Listed are 21 crystals of three elements with their transverse speed of sound, elastic constant C11, elastic constant C44 and longitudinal speed of sound, each calculated with MACE-MPA-0 in MACE.

```json
[
  {"crystal": "Si5CN8 (R-3m)", "transverse speed of sound (km/s)": 6.6, "C11 (GPa)": 624, "C44 (GPa)": 138, "longitudinal speed of sound (km/s)": 11.67},
  {"crystal": "Sc2AlN3 (P-3m1)", "transverse speed of sound (km/s)": 5.8, "C11 (GPa)": 422, "C44 (GPa)": 134, "longitudinal speed of sound (km/s)": 9.82},
  {"crystal": "CuSiO3 (R3c)", "transverse speed of sound (km/s)": 4.4, "C11 (GPa)": 428, "C44 (GPa)": 80, "longitudinal speed of sound (km/s)": 8.28},
  {"crystal": "TaNb3C4 (R-3m)", "transverse speed of sound (km/s)": 4.5, "C11 (GPa)": 584, "C44 (GPa)": 220, "longitudinal speed of sound (km/s)": 8.01},
  {"crystal": "ZrHfC2 (P4/mmm)", "transverse speed of sound (km/s)": 4.6, "C11 (GPa)": 537, "C44 (GPa)": 196, "longitudinal speed of sound (km/s)": 7.56},
  {"crystal": "Cr3MoSi4 (R3)", "transverse speed of sound (km/s)": 4.3, "C11 (GPa)": 306, "C44 (GPa)": 111, "longitudinal speed of sound (km/s)": 7.52},
  {"crystal": "FeCo2S4 (spinel)", "transverse speed of sound (km/s)": 3.6, "C11 (GPa)": 258, "C44 (GPa)": 55, "longitudinal speed of sound (km/s)": 6.89},
  {"crystal": "GaFe3C (Pm-3m)", "transverse speed of sound (km/s)": 3.7, "C11 (GPa)": 402, "C44 (GPa)": 89, "longitudinal speed of sound (km/s)": 6.88},
  {"crystal": "Hf2Ta3C5 (I4/mmm)", "transverse speed of sound (km/s)": 4.1, "C11 (GPa)": 635, "C44 (GPa)": 203, "longitudinal speed of sound (km/s)": 6.84},
  {"crystal": "Hf3TaC4 (Pm-3m)", "transverse speed of sound (km/s)": 4.1, "C11 (GPa)": 634, "C44 (GPa)": 211, "longitudinal speed of sound (km/s)": 6.82},
  {"crystal": "TaCrC2 (P4/mmm)", "transverse speed of sound (km/s)": 3.8, "C11 (GPa)": 498, "C44 (GPa)": 128, "longitudinal speed of sound (km/s)": 6.81},
  {"crystal": "Hf3NbO8 (P4/mmm)", "transverse speed of sound (km/s)": 3.2, "C11 (GPa)": 404, "C44 (GPa)": 52, "longitudinal speed of sound (km/s)": 6.44},
  {"crystal": "Al3CoAg (P3m1)", "transverse speed of sound (km/s)": 3.5, "C11 (GPa)": 193, "C44 (GPa)": 64, "longitudinal speed of sound (km/s)": 6.24},
  {"crystal": "NbCo6W (P-6m2)", "transverse speed of sound (km/s)": 3.2, "C11 (GPa)": 419, "C44 (GPa)": 88, "longitudinal speed of sound (km/s)": 6.02},
  {"crystal": "GaB3As4 (P3m1)", "transverse speed of sound (km/s)": 2.9, "C11 (GPa)": 157, "C44 (GPa)": 41, "longitudinal speed of sound (km/s)": 5.61},
  {"crystal": "Fe3PdN (Pm-3m)", "transverse speed of sound (km/s)": 2.9, "C11 (GPa)": 232, "C44 (GPa)": 74, "longitudinal speed of sound (km/s)": 5.29},
  {"crystal": "Ta2VN3 (P-6)", "transverse speed of sound (km/s)": 2.4, "C11 (GPa)": 330, "C44 (GPa)": 76, "longitudinal speed of sound (km/s)": 5.28},
  {"crystal": "Ba3PN (Pm-3m)", "transverse speed of sound (km/s)": 2.0, "C11 (GPa)": 73, "C44 (GPa)": 17, "longitudinal speed of sound (km/s)": 3.64},
  {"crystal": "Sr3GeTe (P3m1)", "transverse speed of sound (km/s)": 1.7, "C11 (GPa)": 47, "C44 (GPa)": 16, "longitudinal speed of sound (km/s)": 3.23},
  {"crystal": "Cd5Te4Se (I-4m2)", "transverse speed of sound (km/s)": 1.5, "C11 (GPa)": 54, "C44 (GPa)": 18, "longitudinal speed of sound (km/s)": 3.04},
  {"crystal": "InAuSb2 (P-4m2)", "transverse speed of sound (km/s)": 1.0, "C11 (GPa)": 64, "C44 (GPa)": 12, "longitudinal speed of sound (km/s)": 2.74}
]
```

As a tendency, crystals whose transverse speed of sound is higher also have a higher longitudinal speed of sound. An exception is Hf3TaC4: its transverse speed of sound is higher than that of FeCo2S4 (4.1 km/s against 3.6 km/s), yet its longitudinal speed of sound is lower (6.82 km/s against 6.89 km/s).